**Results for elemental crystals: density and volume per atom**

For each of 8 elemental crystals, the workflow calculated the density and volume per atom with AM05, using ABACUS. The results are collected in the following table.

```
crystal  structure  density (g/cm³)  volume per atom (Å³)
Rh             fcc            12.71                 13.44
Ti             bcc             4.78                 16.63
Ag             fcc            10.77                 16.64
Mo             bcc            10.42                 15.29
W              bcc            19.59                 15.58
Al             fcc             2.80                 16.02
Pt             fcc            21.79                 14.87
Na             bcc             1.02                 37.30
```

Across the table, crystals with a higher density mostly have a smaller volume per atom, although the link is not strict. One exception is Ag compared with Al. Although the density of Ag is higher, at 10.77 g/cm³ against 2.80 g/cm³, its volume per atom of 16.64 Å³ is larger than the 16.02 Å³ of Al.

The higher density of Ag compared with Al comes from the mass of its atoms rather than from how closely they are packed. Its mean atomic mass is 108 u, compared with 27 u for Al, and this outweighs its larger volume per atom. Of the crystals in the table, Pt has the highest density, at 21.79 g/cm³, and Na the lowest density, at 1.02 g/cm³.